Using VASP 6.6.1 at the r2SCAN level, the formation energy, density and mean nearest-neighbour distance were obtained for 10 crystals that contain lanthanum. They are listed below. The mean atomic mass column is obtained from the formula, not from the calculations.

```json
[
  {"crystal": "LaB2ClO4", "structure": "P-1", "formation energy (eV/atom)": -2.989, "density (g/cm³)": 4.0, "mean atomic mass (u)": 32.50, "mean nearest-neighbour distance (Å)": 1.670},
  {"crystal": "LaTiSnO6", "structure": "I-4", "formation energy (eV/atom)": -2.621, "density (g/cm³)": 5.5, "mean atomic mass (u)": 44.61, "mean nearest-neighbour distance (Å)": 2.013},
  {"crystal": "KLaNb2O6", "structure": "P4/mmm", "formation energy (eV/atom)": -3.046, "density (g/cm³)": 5.8, "mean atomic mass (u)": 45.98, "mean nearest-neighbour distance (Å)": 2.170},
  {"crystal": "LaZn3Si2", "structure": "P6/mmm", "formation energy (eV/atom)": -0.171, "density (g/cm³)": 6.0, "mean atomic mass (u)": 65.20, "mean nearest-neighbour distance (Å)": 2.678},
  {"crystal": "NaLaPb2O6", "structure": "P4/mmm", "formation energy (eV/atom)": -1.741, "density (g/cm³)": 7.4, "mean atomic mass (u)": 67.23, "mean nearest-neighbour distance (Å)": 2.274},
  {"crystal": "LaYTe2O2", "structure": "Aea2", "formation energy (eV/atom)": -2.558, "density (g/cm³)": 6.4, "mean atomic mass (u)": 85.84, "mean nearest-neighbour distance (Å)": 2.492},
  {"crystal": "La4SeS3", "structure": "Pm-3m", "formation energy (eV/atom)": -2.394, "density (g/cm³)": 5.8, "mean atomic mass (u)": 91.35, "mean nearest-neighbour distance (Å)": 2.971},
  {"crystal": "LaBiTe2F2", "structure": "P3m1", "formation energy (eV/atom)": -2.013, "density (g/cm³)": 6.5, "mean atomic mass (u)": 106.85, "mean nearest-neighbour distance (Å)": 2.728},
  {"crystal": "La2MgTlAg4", "structure": "P4/mmm", "formation energy (eV/atom)": -0.280, "density (g/cm³)": 8.2, "mean atomic mass (u)": 117.25, "mean nearest-neighbour distance (Å)": 3.112},
  {"crystal": "La2Pt2SiGe", "structure": "Imm2", "formation energy (eV/atom)": -1.252, "density (g/cm³)": 9.4, "mean atomic mass (u)": 128.12, "mean nearest-neighbour distance (Å)": 2.696}
]
```

The highest formation energy belongs to LaZn3Si2 (-0.171 eV/atom) and the lowest to KLaNb2O6 (-3.046 eV/atom). The formation energy and the density tend to rise together. Compare LaZn3Si2 with NaLaPb2O6: the formation energy is -0.171 eV/atom and -1.741 eV/atom respectively, so LaZn3Si2 has the higher formation energy, yet its density is lower (6.0 g/cm³ against 7.4 g/cm³). The 5 crystals that contain oxygen have a mean formation energy of -2.591 eV/atom. The others average -1.222 eV/atom.